Data set on crystals of space group P3m1: estimated Vickers hardness, transverse speed of sound and longitudinal speed of sound

Calculated values of estimated Vickers hardness, transverse speed of sound and longitudinal speed of sound are given for 12 crystals of space group P3m1. All calculations were carried out in VASP at the PBEsol level.

```
crystal,estimated Vickers hardness (GPa),transverse speed of sound (km/s),longitudinal speed of sound (km/s)
AlBN2,21,6.5,11.5
Al2BN3,17,5.8,10.7
Al2PN,8,4.5,8.3
Si11Sn,8,4.2,7.4
AlGa3PN3,12,4.0,7.1
Si7Sn,7,3.9,6.9
B2SbAs,15,4.2,6.7
AlGaIn2P4,6,3.0,5.5
Al3Sb2P,5,2.9,5.2
Al5BSb6,4,2.6,4.7
GaAlSb2,4,2.4,4.3
GaIn2As3,5,2.3,4.2
```

Of the crystals listed, AlBN2 has the highest longitudinal speed of sound, 11.5 km/s, and GaIn2As3 has the lowest longitudinal speed of sound, 4.2 km/s. The transverse speeds of sound roughly follow the longitudinal speeds of sound, with the higher transverse speeds of sound found mostly among the crystals of higher longitudinal speed of sound. This does not hold for AlGa3PN3 compared with B2SbAs. With a higher longitudinal speed of sound, 7.1 km/s versus 6.7 km/s, AlGa3PN3 nonetheless has a lower transverse speed of sound, 4.0 km/s versus 4.2 km/s. Averaged over the 4 crystals that contain nitrogen, the longitudinal speed of sound is 9.4 km/s. For the remaining crystals the mean is 5.6 km/s.